Computed minimum optical phonon frequency and lattice parameter c for a set of crystals of space group Cmcm

Listed in this table are 7 crystals of space group Cmcm, together with their minimum optical phonon frequency and lattice parameter c. All values were calculated with LDA using GPAW.

```
crystal	min. optical phonon at Γ (cm⁻¹)	c (Å)
CaSi	154	3.83
WSiGe	128	4.58
CaGe	93	3.94
CaSn	56	4.27
VGa	30	4.06
In	26	5.21
Pt	-51	4.66
```

Crystals with a larger lattice parameter c tend, on the whole, to have a lower minimum optical phonon frequency. Compare WSiGe and VGa: the lattice parameter c is larger for WSiGe (4.58 Å against 4.06 Å), whereas the minimum optical phonon frequency of WSiGe is higher (128 cm⁻¹ against 30 cm⁻¹). This does not follow the tendency. The minimum optical phonon frequency decreases at every step of the series CaSi 154 cm⁻¹, CaGe 93 cm⁻¹, CaSn 56 cm⁻¹, in which a single element is replaced by the next one down its group. The highest minimum optical phonon frequency in the table belongs to CaSi (154 cm⁻¹). The lowest is that of Pt (−51 cm⁻¹). A negative number among the tabulated phonon frequencies represents an imaginary frequency. It follows that the structure, in the form examined, is not a stable one.